# Computed values: volume per atom, elastic constant C11 and elastic constant C12 of crystals of space group P6_3/mmc

Below are the volume per atom, elastic constant C11 and elastic constant C12 of 6 crystals of space group P6_3/mmc. We calculated them with LDA, using SIESTA 5.4.2. Unlike the other values, the mean atomic mass is simply worked out from the formula.

```
crystal  mean atomic mass (u)  volume per atom (Å³)  C11 (GPa)  C12 (GPa)
LiSnPb                 110.95                  25.1       53.1      71.05
BaInP                   94.37                  27.8       54.4      59.70
MoSe2                   84.63                  19.7      195.5      48.19
Ge                      72.63                  22.7      139.0      37.18
GaCuO2                  41.32                  10.6      248.2      88.90
Na3As                   35.97                  23.4       53.9      20.89
```

Compare the volume per atom with the elastic constant C11. In most cases the crystal whose volume per atom is larger has the lower elastic constant C11. Compare BaInP and LiSnPb. BaInP has the larger volume per atom, 27.8 Å³ against 25.1 Å³. But its elastic constant C11, 54.4 GPa, is higher than the 53.1 GPa of LiSnPb. BaInP has the largest volume per atom in the table, at 27.8 Å³. GaCuO2 has the smallest volume per atom, at 10.6 Å³.